What you see in the table are the mean nearest-neighbour distance and density of 14 crystals of four elements, calculated with PET-MAD-S 1.6 using UPET 0.3.1. The mean atomic mass is just the formula's atomic masses averaged, so it is not an output of the calculations.

```
crystal      structure  mean atomic mass (u)  mean nearest-neighbour distance (Å)  density (g/cm³)
CsKCa2P2          Pmmm                 52.35                               3.0938            2.421
Sc2PBrCl2       P4/mmm                 45.28                               2.5579            3.138
MgGeSeC           Pmm2                 46.98                               2.1473            4.302
NaLaMoO5        P4/nmm                 42.23                               2.0484            4.383
ZnBe3Se2S2      I4/mmm                 39.31                               2.3569            4.394
Sr2ZrTiO6         P4mm                 41.03                               2.0828            5.154
AlIn4Sb3As2        R3m                100.14                               2.6725            5.333
AlGaIn2Te4       I-42m                104.59                               2.8289            5.568
Zn3Cd4Te6Se        R3m                106.45                               2.6888            5.638
SiGeSn2O8         Immm                 38.84                               1.8584            6.278
ZnAl4Ag2Pd        Amm2                 61.93                               2.6388            6.436
ScPbBiTe4        I-4m2                138.79                               3.0176            6.602
TaNb2VN4           R3m                 59.22                               2.1296            9.503
MgZrInIr         F-43m                105.64                               2.8616            9.725
```

As a rough pattern, crystals with a higher mean atomic mass also tend to have a larger mean nearest-neighbour distance, though not every pair follows it. One pair that breaks the pattern is Zn3Cd4Te6Se and CsKCa2P2. The mean atomic mass of Zn3Cd4Te6Se is 106.45 u and that of CsKCa2P2 is 52.35 u, yet the mean nearest-neighbour distance of Zn3Cd4Te6Se, 2.6888 Å, is smaller than the 3.0938 Å of CsKCa2P2. TaNb2VN4 and Sc2PBrCl2 break the pattern too. TaNb2VN4 has the higher mean atomic mass of the two (59.22 u against 45.28 u), but its mean nearest-neighbour distance of 2.1296 Å is smaller than the 2.5579 Å of Sc2PBrCl2. ZnBe3Se2S2 (39.31 u) and SiGeSn2O8 (38.84 u) are close in mean atomic mass. In mean nearest-neighbour distance they are clearly apart, at 2.3569 Å and 1.8584 Å.